Below are the elastic constant C12 and volume per atom of 10 crystals that contain sulfur. Each value was computed with PET-OMAD-S+D3(BJ) in UPET 0.3.1.

| crystal | C12 (GPa) | volume per atom (Å³) |
|---|---|---|
| Al3GaTe2SeS (P3m1) | 24 | 25.073 |
| Sb2Te2S (R3m) | 32 | 26.970 |
| Mg3Te2S (P3m1) | 35 | 28.310 |
| Cd3Te2S (P3m1) | 39 | 29.774 |
| Mg4CdS5 (I-4m2) | 40 | 22.291 |
| InAs3Se3S3 (R3m) | 41 | 20.460 |
| Mg6TeSe3S2 (P3m1) | 44 | 25.095 |
| Mg2Cd2TeS3 (R3m) | 45 | 24.925 |
| W2Mo2TeSe6S (P3m1) | 56 | 18.922 |
| CdZnS2 (P3m1) | 56 | 21.257 |

The volume per atom is largest for Cd3Te2S (29.774 Å³) and smallest for W2Mo2TeSe6S (18.922 Å³). As a rule, a higher elastic constant C12 goes with a smaller volume per atom, though not in every case. Compare Cd3Te2S (elastic constant C12 39 GPa, volume per atom 29.774 Å³) with Al3GaTe2SeS (elastic constant C12 24 GPa, volume per atom 25.073 Å³). The elastic constant C12 is higher for Cd3Te2S, but the volume per atom is larger, contrary to the tendency.

Such calculations leave open whether all these crystals can be made. Several of them exist only on paper.